### Single layers: electron affinity, minimum direct gap and ionisation energy

Below are the electron affinity, minimum direct gap and ionisation energy for 7 single layers, calculated with PBE as implemented in CP2K 2026.2. The geometries used here come from an earlier relaxation with rev-vdW-DF2.

```
crystal   electron affinity (eV)  minimum direct gap (eV)  ionisation energy (eV)
WTe2                         2.9                      1.1                   3.990
PbSb2Te4                     3.5                      1.0                   4.269
MoTe2                        3.6                      1.1                   4.752
SnSb2Te4                     4.2                      0.8                   4.876
WSe2                         3.4                      1.6                   5.014
WS2                          3.8                      1.9                   5.698
WO2                          5.1                      2.0                   6.512
```

On the whole, a higher ionisation energy goes along with a larger electron affinity in this set. This does not hold for WSe2 and MoTe2: the ionisation energy of WSe2 is higher (5.014 eV compared with 4.752 eV), but its electron affinity is smaller, 3.4 eV against 3.6 eV. The electron affinity is largest for WO2, at 5.1 eV, and smallest for WTe2, at 2.9 eV.